Calculated values of mean nearest-neighbour distance and net spin moment per atom for 12 films that contain cobalt follow. Method: PBEsol. Program: VASP.

<table>
<tr><th>crystal</th><th>crystal structure</th><th>film</th><th>mean nearest-neighbour distance (Å)</th><th>net moment per atom (μB)</th></tr>
<tr><td>Co6Pd(100)</td><td>C2/m</td><td>3.9 Å</td><td>2.326</td><td>1.6</td></tr>
<tr><td>AlCoCu(110)</td><td>half-Heusler</td><td>3.9 Å</td><td>2.359</td><td>0.2</td></tr>
<tr><td>CaCo2As2(101)</td><td>I4/mmm</td><td>7.4 Å</td><td>2.372</td><td>0.0</td></tr>
<tr><td>Fe3Co(110)</td><td>P4/mmm</td><td>7.9 Å</td><td>2.387</td><td>2.4</td></tr>
<tr><td>AlCo2Cu2(110)</td><td>Imm2</td><td>4.1 Å</td><td>2.389</td><td>0.6</td></tr>
<tr><td>Co3Cu2(001)</td><td>C2/m</td><td>11.8 Å</td><td>2.398</td><td>1.0</td></tr>
<tr><td>CoAg(10-10)</td><td>NiAs type</td><td>4.6 Å</td><td>2.427</td><td>0.9</td></tr>
<tr><td>Co5Cu2(110)</td><td>–</td><td>9 Å, Cu at the surface</td><td>2.428</td><td>1.1</td></tr>
<tr><td>Nb2Cr3Co5(110)</td><td>–</td><td>9 Å, Nb at the surface</td><td>2.439</td><td>0.1</td></tr>
<tr><td>AlCo2Ru(110)</td><td>–</td><td>8 Å, Ru at the surface</td><td>2.445</td><td>0.7</td></tr>
<tr><td>AlCoRu(001)</td><td>–</td><td>8 Å, Ru at the surface</td><td>2.470</td><td>0.8</td></tr>
<tr><td>CoNiPt2(110)</td><td>Pmmm</td><td>4.3 Å</td><td>2.530</td><td>0.9</td></tr>
</table>

CoNiPt2(110) has the largest mean nearest-neighbour distance in the table (2.530 Å), and Co6Pd(100) has the smallest mean nearest-neighbour distance (2.326 Å). In this set, the net spin moment per atom is no guide to the mean nearest-neighbour distance.